Calculated formation energy and volume per atom of crystals of space group R3m

This table gives calculated formation energy and volume per atom for 7 crystals of space group R3m. The method is PBE+D3(BJ), and the program is VASP. The mean atomic mass in the table follows from the formula alone and needs no calculation.

```
crystal   mean atomic mass (u)  formation energy (eV/atom)  volume per atom (Å³)
SnPbAs2                  118.9                      0.0934                  33.7
ZnSnN2                    53.0                      0.0574                  13.7
InBi3Te3                 160.7                     -0.0941                  32.1
GaTlTeS                  108.4                     -0.2014                  27.9
Ni2TeSe                   81.0                     -0.2303                  18.6
InTlS3                    83.1                     -0.3836                  22.5
LiYH2F2                   22.6                     -1.9769                  12.2
```

In general, the mean atomic mass is higher where the volume per atom is larger, though not in every case. The tendency does not hold for SnPbAs2 and InBi3Te3. The volume per atom of SnPbAs2 is larger (33.7 Å³ against 32.1 Å³), but its mean atomic mass is lower (118.9 u against 160.7 u). Of all entries, SnPbAs2 shows the largest volume per atom and LiYH2F2 the smallest volume per atom.